Using UPET with PET-OMAD-S, we calculated the volume per atom and formation energy for 14 crystals of space group I-4m2. The table shows what came out.

| crystal | volume per atom (Å³) | formation energy (eV/atom) |
|---|---|---|
| Si3Sn2C | 20.1 | 0.501 |
| Zn4SbBr2N | 19.0 | −0.018 |
| GeBi2Te4 | 32.3 | −0.055 |
| Ga3BiAs2 | 25.5 | −0.146 |
| GeSb2S4 | 22.4 | −0.201 |
| AlGa2As2N | 18.4 | −0.207 |
| Ga2BP3 | 16.9 | −0.238 |
| In2CuAsSe2 | 25.4 | −0.329 |
| Zn4CdTe5 | 29.2 | −0.393 |
| BaSrSi4 | 23.4 | −0.399 |
| TiWC | 12.6 | −0.412 |
| RbCd2AsS | 31.3 | −0.444 |
| ZnCd2SeS2 | 23.8 | −0.650 |
| Mg5Te3Se2 | 30.3 | −0.967 |

We see no clear link between the volume per atom and the formation energy among these crystals. Averaged over the 3 crystals that contain tellurium, the volume per atom is 30.6 Å³. For the rest it is 21.7 Å³.